Table of calculated mean nearest-neighbour distance and work function: films with (100) faces

The values in this table come from PBEsol calculations in VASP and cover the mean nearest-neighbour distance and work function of 10 films with (100) faces.

| crystal | crystal structure | film | mean nearest-neighbour distance (Å) | work function (eV) |
|---|---|---|---|---|
| Al5Cu(100) | Cmmm | 5.9 Å | 2.7026 | 4.53 |
| NbMnO4(100) | I-4m2 | 7.8 Å | 1.8897 | 5.41 |
| NdRh2Si2(100) | I4/mmm | 4.0 Å | 2.4497 | 4.18 |
| Sc3Al2N5(100) | C2/m | 8.8 Å | 1.9596 | 4.72 |
| SbSe3(100) | P4/mmm | 5.8 Å | 2.4635 | 5.42 |
| CoNi2Cu2Ir(100) | – | 12 Å, Ir at the surface | 2.4252 | 5.73 |
| FeCo2Ni3(100) | C2/m | 4.0 Å | 2.3755 | 5.02 |
| Al2Ni(100) | C2/m | 12.8 Å | 2.4855 | 4.46 |
| AlNi4Si3(100) | – | 10 Å, Al at the surface | 2.2778 | 4.17 |
| NbWSi4(100) | – | 8 Å, Si at the surface | 2.5487 | 4.30 |

In this table, the mean nearest-neighbour distance and the work function show no clear relation. Of all entries, Al5Cu(100) reaches the largest mean nearest-neighbour distance (2.7026 Å), while NbMnO4(100) shows the smallest (1.8897 Å).